Results for crystals of space group P-3m1: density, effective hole mass and effective electron mass

This table holds calculated density, effective hole mass and effective electron mass for 6 crystals of space group P-3m1. The calculations used PBEsol and were run in Quantum ESPRESSO 7.5.

```
crystal	density (g/cm³)	hole mass (mₑ)	electron mass (mₑ)
SrZn2P2	4.694	0.210	0.3
BaZn2P2	5.137	0.212	0.3
CaZn2N2	5.475	0.281	0.1
BaCa2S3	3.435	0.470	0.4
Li6I3N	3.760	1.173	0.4
Ba3SrTa2O9	7.284	1.566	0.8
```

The density is highest for Ba3SrTa2O9 (7.284 g/cm³) and lowest for BaCa2S3 (3.435 g/cm³). In this table, the effective hole mass and the density show no clear relation.